Calculated mean nearest-neighbour distance and surface energy of films with (100) faces that contain nitrogen

For 11 films with (100) faces that contain nitrogen, the mean nearest-neighbour distance and surface energy were calculated with PBEsol using Quantum ESPRESSO, and the results are collected in the following table.

```
crystal        crystal structure    film  mean nearest-neighbour distance (Å)  surface energy (J/m²)
HfTiN(100)                  Cmmm   3.5 Å                                2.093                    2.3
Sc3Al2N5(100)               C2/m   4.4 Å                                1.947                    3.5
Nb3CN2(100)                 C2/m  14.1 Å                                2.129                    3.1
ZnSiN2(100)               Pna2_1   5.2 Å                                1.719                    1.8
Al2B3N5(100)                  C2   6.3 Å                                1.534                    2.4
TiMoN(100)                 I-4m2   4.2 Å                                2.025                    2.0
YScInN3(100)                C2/m   9.8 Å                                2.149                    2.3
La2BiN(100)               P4/nmm   7.2 Å                                2.564                    1.0
Sc3In2N5(100)               C2/m   9.3 Å                                2.088                    2.9
TaNbN2(100)                 Imm2   4.3 Å                                2.071                    3.8
ScInN2(100)                 C2/m   4.8 Å                                2.095                    2.2
```

As far as this table shows, the mean nearest-neighbour distance cannot be told from the surface energy. Among these crystals, the highest surface energy belongs to TaNbN2(100) (3.8 J/m²) and the lowest surface energy to La2BiN(100) (1.0 J/m²).